# Films with (001) faces: surface energy and mean nearest-neighbour distance

Using MACE-MPA-0 as implemented in MACE 0.3.16, we obtain the surface energy and mean nearest-neighbour distance of 19 films with (001) faces, shown in the table.

\begin{tabular}{lrrrr}
\hline
crystal & crystal structure & film & surface energy (J/m²) & mean nearest-neighbour distance (Å) \\
\hline
AuSn4(001) & Ccce & 13.0 Å & 0.38 & 2.84 \\
W(001) & bcc & 20.7 Å & 4.06 & 2.73 \\
PtMo(001) & Pmma & 19.6 Å & 2.23 & 2.72 \\
InP(001) & rock salt & 10.9 Å & 0.23 & 2.72 \\
NiPt3(001) & C2/c & 4.4 Å & 1.61 & 2.65 \\
ScP(001) & rock salt & 13.3 Å & 0.86 & 2.62 \\
CePtSi2(001) & Cmcm & 6.4 Å & 1.15 & 2.56 \\
IrGe(001) & Pnma & 9.4 Å & 1.33 & 2.47 \\
CoCu3(001) & Cmcm & 3.5 Å & 1.63 & 2.40 \\
CoNi2Si6(001) & Immm & 22.6 Å & 1.33 & 2.32 \\
NiP2(001) & Pa-3 & 13.5 Å & 0.90 & 2.22 \\
Mg2ZnO3(001) & I4/mmm & 12.7 Å & 0.71 & 2.13 \\
LaGaO3(001) & Pnma & 5.5 Å & 1.02 & 2.03 \\
LiNiO2(001) & I4\_1/amd & 6.3 Å & 1.22 & 1.99 \\
TiO2(001) & I4\_1/amd & 9.7 Å & 0.97 & 1.95 \\
ScNbO4(001) & I4\_1/a & 10.6 Å & 0.42 & 1.94 \\
IrO2(001) & rutile & 8.0 Å & 2.24 & 1.92 \\
BiVO4(001) & I4\_1/a & 5.8 Å & 0.29 & 1.84 \\
VO2(001) & C2/m & 6.2 Å & 0.57 & 1.81 \\
\hline
\end{tabular}

Knowing the surface energy of a crystal here says little about its mean nearest-neighbour distance.